For 17 crystals of space group P3m1, the elastic constant C12, elastic constant C11, transverse speed of sound and maximum zone-centre phonon frequency without LO shift were calculated with PBEsol in VASP 6.6.1. The values are collected in the following table.

```
crystal      C12 (GPa)  C11 (GPa)  transverse speed of sound (km/s)  max. phonon at Γ, no LO shift (cm⁻¹)
Zn2Cd2TeSe3         42         78                             1.841                                223.76
GaIn5SbAs5          38         90                             2.148                                241.97
AlCuAgIr           123        283                             2.476                                379.18
ZrHfAsC            113        250                             2.244                                533.22
GaIn2Sb2As          34         82                             2.035                                211.11
Be3HgSeS3           47        125                             2.935                                632.79
Mg3Zn2CdSe6         43         78                             2.007                                323.54
Ga4B2Sb3As3         51         98                             2.423                                567.19
Be5CdSe6            43        125                             2.926                                562.83
MgCd2TeS2           39         77                             1.859                                297.47
Al2Ga3InP6          54        146                             3.481                                453.37
Al4Sb2AsP           42        110                             2.945                                419.63
Al2BSb3             36        104                             2.678                                547.15
Ga5InP6             52        149                             3.326                                383.96
Cd2HgSeS2           47         85                             1.627                                286.31
Zn2CdTe3            32         76                             1.836                                186.37
Zn3HgTe4            36         75                             1.778                                191.56
```

- In general, a higher elastic constant C11 goes with a higher transverse speed of sound, although the trend is not strict.
- One counterexample is ZrHfAsC, whose elastic constant C11 of 250 GPa is higher than that of Al4Sb2AsP (110 GPa). Its transverse speed of sound of 2.244 km/s is nevertheless lower than the 2.945 km/s found for Al4Sb2AsP.
- Among these crystals, AlCuAgIr has the highest elastic constant C11, at 283 GPa, and Zn3HgTe4 the lowest, at 75 GPa.